## Calculated electronic permittivity, minimum direct gap and maximum zone-centre phonon frequency without LO shift of crystals of two elements

For 12 crystals of two elements, electronic permittivity, minimum direct gap and maximum zone-centre phonon frequency without LO shift were computed at the r2SCAN+D3(BJ)-ATM level using the unnamed code and are summarized in the table.

| crystal | electronic relative permittivity | minimum direct gap (eV) | max. phonon at Γ, no LO shift (cm⁻¹) |
|---|---|---|---|
| TiO2 (Fd-3m) | 2.983 | 3.805 | 1012.95 |
| BaO2 (I4/mmm) | 3.367 | 2.704 | 911.04 |
| SiO2 (P3_221) | 2.405 | 6.942 | 1160.81 |
| HgO (P3_221) | 5.502 | 1.812 | 593.99 |
| SrO (rock salt) | 3.521 | 3.870 | 219.52 |
| Ga2S3 (Cc) | 5.536 | 2.372 | 407.52 |
| GeO2 (rutile) | 3.991 | 2.579 | 861.26 |
| MoS2 (P6_3/mmc) | 11.636 | 1.740 | 474.20 |
| NaI (rock salt) | 3.210 | 4.528 | 124.77 |
| GaS (P6_3mc) | 5.822 | 2.270 | 365.85 |
| HfS2 (P2_1/c) | 9.567 | 1.577 | 408.46 |
| SrCl2 (fluorite) | 2.788 | 5.986 | 186.78 |

The electronic permittivity ranges from 2.405 for SiO2 to 11.636 for MoS2. A larger minimum direct gap is mostly accompanied by a lower electronic permittivity. For SrO and TiO2 the trend does not hold: SrO has the larger minimum direct gap (3.870 eV, 3.805 eV for TiO2), and its electronic permittivity of 3.521 is higher than the 2.983 of TiO2. For the subset of 4 crystals that contain sulfur, the mean electronic permittivity is 8.140. For the remaining crystals it is 3.471.